# Computed change in volume per atom and substitution energy for indium-doped crystals

The table lists the change in volume per atom and substitution energy of 15 indium-doped crystals, calculated with PET-OMAD-S in UPET.

| crystal | crystal structure | defect | change in volume (%) | substitution energy (eV) |
|---|---|---|---|---|
| Li3Pb | Fm-3m | In-doped, cell of 32 atoms | -0.34 | 0.3 |
| Mg2Si | antifluorite | In-doped, cell of 24 atoms | 0.53 | 0.8 |
| CdTe | zinc blende | In-doped, cell of 32 atoms | 0.54 | 0.4 |
| Pb6SeS5 | P2/m | In-doped, cell of 24 atoms | -1.55 | 0.3 |
| Cu3Sn | P6_3/mmc | In-doped, cell of 24 atoms | -0.38 | 0.0 |
| TiSi3C4 | P3m1 | In-doped, cell of 32 atoms | 2.98 | 4.0 |
| Ge2Sn | P3m1 | In-doped, cell of 24 atoms | 1.31 | 0.2 |
| LiHg3 | P6_3/mmc | In-doped, +1.2% biaxial strain in the (0001) plane, cell of 24 atoms | 2.35 | 1.1 |
| MgSnAsP | I2_12_12_1 | In-doped, cell of 40 atoms | 0.37 | 0.5 |
| Ta3Al5 | P4/mmm | In-doped, cell of 32 atoms | 1.23 | 0.9 |
| Ta2Ga3 | P4/m | In-doped, cell of 30 atoms | 1.14 | 0.8 |
| SrHg | CsCl type | In-doped, cell of 32 atoms | 0.45 | 0.3 |
| MgSc6CdC2 | Fm-3m | In-doped, cell of 40 atoms | -0.37 | -1.8 |
| AlNiCuAg | F-43m | In-doped, cell of 32 atoms | 1.58 | 0.9 |
| ZnCdTe2 | P3m1 | In-doped, cell of 36 atoms | 0.60 | 0.4 |

In most cases, the larger the change in volume per atom, the higher the substitution energy. In-doped Ge2Sn runs against this trend: its change in volume per atom is larger than that of In-doped MgSnAsP (1.31 % against 0.37 %), yet its substitution energy is lower (0.2 eV against 0.5 eV). The 3 crystals that contain cadmium have a mean substitution energy of -0.3 eV, the others one of 0.8 eV. In-doped MgSc6CdC2 sits at the bottom of the substitution energy range with -1.8 eV, and In-doped TiSi3C4 at the top with 4.0 eV. All defects are treated as neutral. Their energies are given for exchange of atoms with the pure elements.